The table below lists the maximum atomic spin moment, bulk modulus and degree of spin polarisation near the Fermi level of 8 crystals of two elements. All values were calculated with PBEsol in the unnamed code.

| crystal | structure | max. spin moment of an atom (μB) | bulk modulus (GPa) | degree of spin polarisation (%) |
|---|---|---|---|---|
| Fe2N3 | P-3m1 | 2.000 | 243 | 39 |
| Co3Pt | Cu3Au type | 1.770 | 236 | 65 |
| FePd | P4/mmm | 2.904 | 196 | 57 |
| Mn3Si | P6_3/mmc | 1.300 | 196 | 44 |
| MnCo3 | Cu3Au type | 2.076 | 188 | 34 |
| ZnFe3 | Cu3Au type | 2.260 | 140 | 12 |
| ZnCo | P6/mmm | 1.308 | 129 | 38 |
| TiAg3 | P6_3/mmc | 0.665 | 121 | 22 |

Crystals with a higher degree of spin polarisation near the Fermi level mostly have a higher bulk modulus as well. FePd and Fe2N3 go against this. With 57 %, FePd has the higher degree of spin polarisation near the Fermi level (for Fe2N3 it is 39 %), but the bulk modulus of FePd, 196 GPa, is lower than that of Fe2N3, 243 GPa. Of all the crystals in the table, Fe2N3 has the highest bulk modulus, 243 GPa, and TiAg3 has the lowest, 121 GPa.